The table below collects the maximum zone-centre phonon frequency without LO shift and Poisson's ratio of 11 crystals of three elements, all of which were calculated with r2SCAN in the unnamed code.

```
crystal	structure	max. phonon at Γ, no LO shift (cm⁻¹)	Poisson's ratio
TiNbCo6	P-6m2	310	0.2843
Al2AsP	P3m1	462	0.2620
Ta2PtW	P4/mmm	189	0.3479
Ti3Ta3Al2	R32	308	0.3399
NaBiO3	R3c	652	0.2551
TaMoC2	P-6m2	722	0.2595
RuWGe2	Heusler	206	0.4275
MgTa2O6	C2/m	873	0.3113
TiTaAl2	Pmmm	319	0.2653
AlCu2Ag	P-3m1	323	0.3440
Ti2TaW	Heusler	221	0.4172
```

The highest maximum zone-centre phonon frequency without LO shift in the table is found for MgTa2O6, namely 873 cm⁻¹, and the lowest for Ta2PtW, namely 189 cm⁻¹. In most cases, a crystal whose Poisson's ratio is higher than that of another has the lower maximum zone-centre phonon frequency without LO shift of the two, though some pairs depart from this pattern.

An exception can be seen in MgTa2O6 compared with Al2AsP, since MgTa2O6 has a higher Poisson's ratio (0.3113 as opposed to 0.2620) but a higher maximum zone-centre phonon frequency without LO shift (873 cm⁻¹ as opposed to 462 cm⁻¹). The 3 crystals that contain tungsten have a mean maximum zone-centre phonon frequency without LO shift of 205 cm⁻¹, while the remaining ones have a mean of 496 cm⁻¹.